**Computed formation energy, density and mean nearest-neighbour distance of crystals of space group Pmmn**

Below are formation energy, density and mean nearest-neighbour distance of 13 crystals of space group Pmmn. They come from r2SCAN calculations run in the unnamed code. The mean atomic mass column is derived from the formula alone.

```
crystal  formation energy (eV/atom)  mean atomic mass (u)  density (g/cm³)  mean nearest-neighbour distance (Å)
ScZrN2                        −2.11                    41              5.8                               2.2612
WMoB8                         −0.15                    37              7.1                               1.8654
AlInSe2                       −0.66                    75              5.0                               2.6138
Nb2O5                         −2.88                    38              4.5                               1.8554
MgCo2O4                       −1.77                    29              5.2                               1.9088
Zr2CN                         −1.56                    52              6.9                               2.3044
V2O5                          −2.47                    26              3.4                               1.6866
CdCo2O4                       −1.32                    42              6.6                               1.9418
Ta2O5                         −3.07                    63              7.6                               1.9014
WSiGe                         −0.07                    95             11.1                               2.6145
CuRh                           0.06                    83             10.8                               2.5732
NiPtGe                        −0.25                   109             13.0                               2.3691
HfNbO4                        −3.14                    56              8.6                               2.0419
```

The largest mean nearest-neighbour distance belongs to WSiGe. The smallest belongs to V2O5. Crystals with a higher mean atomic mass mostly have a larger mean nearest-neighbour distance as well. Ta2O5 and ScZrN2 go against the tendency. The mean atomic mass is higher for Ta2O5, at 63 u against 41 u. Its mean nearest-neighbour distance is still smaller, at 1.9014 Å against 2.2612 Å. Nb2O5 and MgCo2O4 are another exception. Nb2O5 has the higher mean atomic mass, at 38 u against 29 u. Yet its mean nearest-neighbour distance is smaller, at 1.8554 Å against 1.9088 Å. Each step down the group in V2O5 1.6866 Å, Nb2O5 1.8554 Å, Ta2O5 1.9014 Å brings a rise in the mean nearest-neighbour distance.